For 13 point defects in crystals that contain carbon, the outward shift of the neighbours, density of states near the Fermi level and maximum shift of a host atom are given in the following table. The values were obtained from calculations with PBEsol in VASP 6.6.1.

```
crystal    crystal structure                                               defect  mean outward shift of neighbours (Å)  DOS within 0.4 eV of the Fermi level (states/eV per atom)  max. shift of a host atom (Å)
ZrTa2C3                P-3m1                  Ta-on-Zr antisite, cell of 24 atoms                                -0.047                                                       0.31                            0.0
HfTi3C2N2               Pmmm  N vacancy (next to 2 Hf and 4 Ti), cell of 31 atoms                                 0.086                                                       0.28                            0.1
SiC                NiAs type                   Si-on-C antisite, cell of 36 atoms                                 0.176                                                       0.12                            0.2
Si5GeC4                   Cm           Si vacancy (site 4 of 5), cell of 29 atoms                                 0.329                                                       0.07                            0.9
Nb2CS               P6_3/mmc                          S vacancy, cell of 31 atoms                                 0.017                                                       0.45                            0.0
Si3Ge2C                 P3m1     C-on-Ge antisite (site 1 of 2), cell of 24 atoms                                -0.319                                                       0.14                            0.3
Ti5CN4                  C2/m      C-on-N antisite (site 2 of 2), cell of 30 atoms                                -0.010                                                       0.34                            0.0
Si3C                   P-4m2    C-on-Si antisite (next to 4 Si), cell of 32 atoms                                -0.312                                                       0.13                            0.3
Zr2Hf2CN3               Imm2            N vacancy (site 1 of 3), cell of 31 atoms                                 0.064                                                       0.30                            0.1
Ta6CN2                  P312            N vacancy (site 2 of 2), cell of 26 atoms                                 0.011                                                       0.38                            0.0
TaW2CN2                 P3m1            W vacancy (next to 6 N), cell of 23 atoms                                 0.056                                                       0.28                            0.1
Si8GeC3                 P3m1            C vacancy (site 1 of 3), cell of 35 atoms                                -0.225                                                       0.22                            1.5
TaW2C3                 P-6m2            C vacancy (next to 6 W), cell of 23 atoms                                 0.020                                                       0.35                            0.0
```

If the density of states near the Fermi level and the outward shift of the neighbours of the crystals are compared, no clear pattern is found. Of all crystals in the table, the Si vacancy in Si5GeC4 has the largest outward shift of the neighbours, 0.329 Å, while the C-on-Ge antisite in Si3Ge2C has the smallest outward shift of the neighbours, -0.319 Å.